Table of distance to the site's neighbours and change in volume per atom for point defects in crystals that contain antimony

The table below covers 10 point defects in crystals that contain antimony. For each one it gives the distance to the site's neighbours and change in volume per atom as I computed them with PBE+D4 in CP2K.

<table>
<tr><th>crystal</th><th>crystal structure</th><th>defect</th><th>mean distance to neighbours (Å)</th><th>change in volume (%)</th></tr>
<tr><td>BiSbTe3</td><td>R-3m</td><td>16.7% P</td><td>2.7408</td><td>-7.7</td></tr>
<tr><td>BiSb3Te6</td><td>R3m</td><td>16.7% P</td><td>2.7426</td><td>-7.6</td></tr>
<tr><td>AlGaInSb3</td><td>P3m1</td><td>As-doped, cell of 24 atoms</td><td>2.5467</td><td>-1.7</td></tr>
<tr><td>Al4BSbAs4</td><td>Cm</td><td>25% Zn</td><td>2.4574</td><td>-1.3</td></tr>
<tr><td>Al4Ga2Sb3As3</td><td>Cm</td><td>11.1% Se</td><td>2.5697</td><td>-0.6</td></tr>
<tr><td>Ga2In2SbAs3</td><td>Pm</td><td>Cd-doped, cell of 32 atoms</td><td>2.6711</td><td>-0.5</td></tr>
<tr><td>GaAlSb2</td><td>P3m1</td><td>16.7% Si</td><td>2.6087</td><td>0.1</td></tr>
<tr><td>SbSBr</td><td>Pnma</td><td>As-doped, cell of 24 atoms</td><td>2.7366</td><td>0.6</td></tr>
<tr><td>AlInSbP</td><td>R3m</td><td>25% S</td><td>2.6080</td><td>1.8</td></tr>
<tr><td>AlIn2SbP2</td><td>P3m1</td><td>Se-doped, cell of 24 atoms</td><td>2.6801</td><td>2.1</td></tr>
</table>

- I get the largest distance to the site's neighbours for BiSb3Te6 with 16.7% P, 2.7426 Å, and the smallest distance to the site's neighbours for Al4BSbAs4 with 25% Zn, 2.4574 Å.
- I can't see any clear relation between the change in volume per atom and the distance to the site's neighbours in this table.
- The mean distance to the site's neighbours is 2.5784 Å among the 6 crystals that contain aluminium, against 2.7228 Å among those that don't.